The values below were calculated, not measured. They cover effective electron mass, effective hole mass and minimum direct gap for 14 crystals that contain phosphorus and were obtained with r2SCAN in VASP. Relaxation of the structures had been done with PBE, ahead of the calculations listed here. The mean atomic mass was not calculated but followed from the formula.

```
crystal     structure  electron mass (mₑ)  hole mass (mₑ)  mean atomic mass (u)  minimum direct gap (eV)
Ga2In3AsP4        R3m               0.067            0.14                  68.3                     0.73
Ga6SbAsP4          Cm               0.091            0.17                  61.6                     0.49
AlIn4As2P3        R3m               0.063            0.17                  72.9                     0.70
GaIn3P4            Cm               0.089            0.21                  67.3                     0.88
AlGa2AsP2        P3m1               0.126            0.21                  50.5                     1.52
GaInP2           P3m1               0.114            0.23                  61.6                     0.96
Al2InP2N        I-4m2               0.118            0.26                  40.8                     0.65
Al5As4P           R3m               0.331            0.29                  46.6                     2.43
B2PN              R3m               0.399            0.29                  16.7                     1.53
Al4As3P           R3m               0.327            0.29                  45.5                     2.46
Al2Ga2BP5         R3m               0.215            0.29                  35.9                     1.00
Al2GaP2N        I-4m2               0.155            0.31                  33.3                     0.74
Ga2B3PN4         Imm2               0.391            0.39                  25.9                     1.25
Al4P3N          P-43m               0.261            0.42                  26.9                     0.97
```

Of the crystals listed, Al4As3P had the largest minimum direct gap, 2.46 eV, and Ga6SbAsP4 the smallest minimum direct gap, 0.49 eV. On the whole, a larger minimum direct gap went with a larger effective electron mass in this table. The comparison of GaIn3P4 with Al2InP2N ran the other way. With 0.88 eV against 0.65 eV, GaIn3P4 had the larger minimum direct gap, yet its effective electron mass of 0.089 mₑ was smaller than the 0.118 mₑ of Al2InP2N. With a minimum direct gap of 0.96 eV, GaInP2 was close to Al4P3N at 0.97 eV. In effective electron mass, however, the two stood apart, at 0.114 mₑ and 0.261 mₑ. The 5 crystals that contain indium had a mean minimum direct gap of 0.78 eV, the others one of 1.38 eV.